The table below holds maximum atomic spin moment and mean nearest-neighbour distance for 9 films with (110) faces that contain rhodium. All values were calculated with PBEsol using GPAW.

\begin{tabular}{lrrrr}
\hline
crystal & crystal structure & film & max. spin moment of an atom (μB) & mean nearest-neighbour distance (Å) \\
\hline
NiRh2(110) & – & 8 Å, Ni at the surface & 0.716 & 2.4787 \\
FeRh2(110) & – & 8 Å, Fe at the surface & 2.978 & 2.5003 \\
MnRh(110) & CsCl type & 8.5 Å & 3.607 & 2.5351 \\
FeRh(110) & – & 10 Å, Fe at the surface & 3.145 & 2.5403 \\
Al2Fe3Rh5(110) & – & 10 Å, Al at the surface & 3.131 & 2.5419 \\
In2Fe3Rh5(110) & – & 10 Å, In at the surface & 3.138 & 2.5489 \\
Zr2Fe3Rh5(110) & – & 10 Å, Zr at the surface & 3.042 & 2.5694 \\
MnRh2Sn(110) & Heusler & 8.8 Å & 3.802 & 2.6242 \\
Ti5Al3Rh2(110) & – & 10 Å, Rh at the surface & 0.665 & 2.6704 \\
\hline
\end{tabular}

The table gives no clear link between maximum atomic spin moment and mean nearest-neighbour distance. Range of mean nearest-neighbour distance: from 2.4787 Å for NiRh2(110) to 2.6704 Å for Ti5Al3Rh2(110).